Films with (001) faces: ionisation energy and minimum direct gap

The table lists the ionisation energy and minimum direct gap of 11 films with (001) faces, as calculated with r2SCAN in VASP 6.6.1. Prior to these calculations, all structures were relaxed using PBE.

| crystal | crystal structure | film | ionisation energy (eV) | minimum direct gap (eV) |
|---|---|---|---|---|
| ScN(001) | rock salt | 6.8 Å | 3.6 | 0.5 |
| GeO2(001) | P4_12_12 | 9.1 Å | 8.5 | 2.6 |
| Si(001) | Cmcm | 6.4 Å, H-capped | 4.7 | 1.0 |
| GeSnO4(001) | P2/c | 5.1 Å | 9.0 | 3.3 |
| Sc2AlN3(001) | I4/mmm | 19.6 Å | 3.2 | 0.5 |
| MgO(001) | Pm-3n | 6.6 Å | 4.3 | 0.8 |
| SiO2(001) | P4_12_12 | 10.6 Å | 8.5 | 4.2 |
| AgCl(001) | rock salt | 16.8 Å | 5.8 | 2.7 |
| Li2HIO(001) | Pnma | 13.2 Å | 6.1 | 4.4 |
| Ge(001) | P4_32_12 | 9.0 Å, H-capped | 5.3 | 1.6 |
| SrCO3(001) | Pnma | 12.7 Å | 4.8 | 4.4 |

Crystals with a larger minimum direct gap tend to have a higher ionisation energy as well. An exception is formed by SrCO3(001) and GeO2(001): the minimum direct gap of SrCO3(001) (4.4 eV) is larger than that of GeO2(001) (2.6 eV), yet its ionisation energy (4.8 eV) is lower than that of GeO2(001) (8.5 eV). For Li2HIO(001) relative to GeSnO4(001), too, the tendency is not observed. With 4.4 eV against 3.3 eV, the minimum direct gap of Li2HIO(001) is larger, whereas its ionisation energy of 6.1 eV is lower than the value of 9.0 eV found for GeSnO4(001). Averaged over the 6 crystals that contain oxygen, the minimum direct gap is 3.3 eV. For the other crystals the average is 1.3 eV.